**Calculated values of mean nearest-neighbour distance and effective electron mass for sheets that contain selenium**

For 9 sheets that contain selenium, the mean nearest-neighbour distance and effective electron mass were calculated with PBE+D3(BJ) using GPAW, and the results are given in the table.

```
crystal,form,mean nearest-neighbour distance (Å),electron mass (mₑ)
MoTeSe,3 layers,2.5946,0.58
Zr2Se3S,2 layers,2.6163,0.38
HfSe2,2 layers,2.6909,0.32
Ga6Te3Se2S,single layer,2.4998,0.30
GeSn2Se6,2 layers,2.6183,0.29
Ga3Se2S,single layer,2.4279,0.19
In2TeSe,single layer,2.7185,0.17
As4Se3S3,2 layers,2.4433,0.15
Bi3SbTe3Se3,single layer,2.9123,0.11
```

Values of the mean nearest-neighbour distance range from 2.4279 Å for Ga3Se2S to 2.9123 Å for Bi3SbTe3Se3. No clear relation between mean nearest-neighbour distance and effective electron mass is apparent in this table.